# Crystals of space group Amm2: effective hole mass and formation energy

The table below holds effective hole mass and formation energy for 17 crystals of space group Amm2. All values were calculated with PBEsol using VASP.

```
crystal     hole mass (mₑ)  formation energy (eV/atom)
Ga8As5P3               0.1                     -0.3427
GaIn3P4                0.1                     -0.2305
Al3InAs4               0.2                     -0.3605
Ca8Bi3PO2              0.2                     -1.6093
SrHf2PbS6              0.4                     -1.4542
MgZnCd2S4              0.5                     -0.8199
TiSnPb2O6              0.6                     -1.9456
TaPb2BiO6              0.6                     -1.7363
SrZr2PbO6              0.7                     -2.9860
KYHf2S6                0.8                     -1.5422
Mg3CdH6F2              0.9                     -0.8679
CsAg2IBrCl             1.0                     -0.9014
Mn2SeSO8               1.1                     -1.2325
ZrHf6SnO16             1.4                     -3.3786
KYHf2O6                1.6                     -3.3312
BaCaZr2O6              1.8                     -3.3341
Ga4SiSnO10             2.6                     -2.0100
```

In most rows a larger effective hole mass goes with a lower formation energy. Mg3CdH6F2 vs Ca8Bi3PO2: the effective hole mass of Mg3CdH6F2 is larger (0.9 mₑ vs 0.2 mₑ), its formation energy higher (-0.8679 eV/atom vs -1.6093 eV/atom). Contrary to the trend. One more deviation concerns Mn2SeSO8 and TiSnPb2O6. Of the two, Mn2SeSO8 has the larger effective hole mass, 1.1 mₑ to 0.6 mₑ. Its formation energy (-1.2325 eV/atom) is nevertheless higher than that of TiSnPb2O6 (-1.9456 eV/atom). 3 crystals contain phosphorus. Their mean effective hole mass is 0.1 mₑ, against 1.0 mₑ for the rest.